**Point defects in crystals that contain arsenic and their calculated maximum gap near the Fermi level and maximum atomic spin moment**

This table gathers calculated values of the maximum gap near the Fermi level and maximum atomic spin moment for 8 point defects in crystals that contain arsenic. All of them come from PBEsol calculations run in CP2K. The structures used here were relaxed beforehand with r2SCAN, a separate method from the one used for the properties.

| crystal | crystal structure | defect | max. gap near the Fermi level (eV) | max. spin moment of an atom (μB) |
|---|---|---|---|---|
| YAsO4 | I4_1/a | Ca-doped, cell of 24 atoms | 3.87 | 0.10 |
| Sr3AsBr3 | Pm-3m | Br-on-As antisite, cell of 28 atoms | 1.67 | 0.00 |
| MgSiAs2O8 | Amm2 | H interstitial, cell of 25 atoms | 0.84 | 0.39 |
| K3Ag3As2 | R-3m | Ge-doped, cell of 32 atoms | 0.73 | 0.54 |
| Al5As2P3 | I-4m2 | As vacancy, cell of 49 atoms | 0.69 | 0.19 |
| AlBAs2 | I2_12_12_1 | As vacancy (site 3 of 3), cell of 31 atoms | 0.49 | 0.37 |
| Ba2ZnAsN | P2_1/m | N interstitial, cell of 31 atoms | 0.25 | 0.40 |
| AlAs | zinc blende | Fe-doped, cell of 54 atoms | 0.21 | 3.78 |

Among all entries, Fe-doped AlAs shows the largest maximum atomic spin moment and the Br-on-As antisite in Sr3AsBr3 the smallest maximum atomic spin moment, with values of 3.78 μB and 0.00 μB respectively. Across the table, crystals with a larger maximum atomic spin moment mostly have a smaller maximum gap near the Fermi level, although the link is not strict. One exception is the H interstitial in MgSiAs2O8 compared with the As vacancy in Al5As2P3. Although the maximum atomic spin moment of the H interstitial in MgSiAs2O8 is larger, at 0.39 μB against 0.19 μB, its maximum gap near the Fermi level of 0.84 eV is larger than the 0.69 eV of the As vacancy in Al5As2P3. A mean maximum atomic spin moment of 1.45 μB is found for the 3 crystals that contain aluminium, and one of 0.29 μB for the remaining crystals.